**Table of density, mean nearest-neighbour distance and band gap for crystals of space group Imm2**

The unnamed code was used with r2SCAN to calculate density, mean nearest-neighbour distance and band gap. The calculations cover 12 crystals of space group Imm2. The table below gives the results. The chemical formula alone gives the mean atomic mass. It is listed for reference, not as a calculated result.

| crystal | density (g/cm³) | mean atomic mass (u) | mean nearest-neighbour distance (Å) | band gap (eV) |
|---|---|---|---|---|
| MgZn4O5 | 5.149 | 37 | 1.97 | 1.561 |
| KCuSbO3 | 5.395 | 45 | 2.04 | 0.000 |
| AlInBAs3 | 4.907 | 63 | 2.34 | 0.480 |
| In2BAs3 | 5.649 | 78 | 2.28 | 0.156 |
| AlGaInSb3 | 5.136 | 96 | 2.70 | 0.580 |
| ZrSi4Ge4C | 4.209 | 51 | 2.27 | 0.000 |
| SrTi2PbO6 | 6.593 | 49 | 2.01 | 2.568 |
| Cu2SnO3 | 6.275 | 49 | 1.97 | 0.000 |
| Zr3HfSi8 | 5.640 | 56 | 2.56 | 0.000 |
| ZnHg2S3 | 6.590 | 94 | 2.41 | 0.504 |
| Ba3In2Se3O3 | 5.490 | 84 | 2.46 | 0.786 |
| HfNb3N4 | 9.599 | 64 | 2.23 | 0.000 |

Knowing the band gap of a crystal in this table says little about its mean atomic mass. Averaged over the 5 crystals that contain oxygen, the band gap is 0.983 eV. Averaged over the others, it is 0.246 eV.